# Crystals that contain manganese: Fermi velocity and net spin moment per atom

The table lists the Fermi velocity and net spin moment per atom of 13 crystals that contain manganese, all calculated with LDA in VASP.

```
crystal,mean Fermi velocity (×10⁵ m/s),net moment per atom (μB)
MnCoNi2 (C2/m),2.111,0.2
MnNiS2 (R-3m),3.710,0.7
MnFe2Si (Heusler),1.316,0.7
MnSiSb2 (P3m1),3.461,0.8
MnAlNi2 (Heusler),3.716,0.9
MnCoNiPt (Pmmm),2.731,1.0
MnCrGa2 (Heusler),3.122,1.0
MnAgPtPb (F-43m),5.547,1.0
MnCdTe2 (P-3m1),3.464,1.0
Mn3Ge (Cu3Au type),1.989,1.2
MnZnTe2 (P-4m2),2.364,1.2
Mn2CO (R-3m),3.232,1.3
MnFe3 (P4/mmm),2.330,1.7
```

The net spin moment per atom and the Fermi velocity show no clear relation in this table. The Fermi velocity spans from 1.316 ×10⁵ m/s for MnFe2Si to 5.547 ×10⁵ m/s for MnAgPtPb.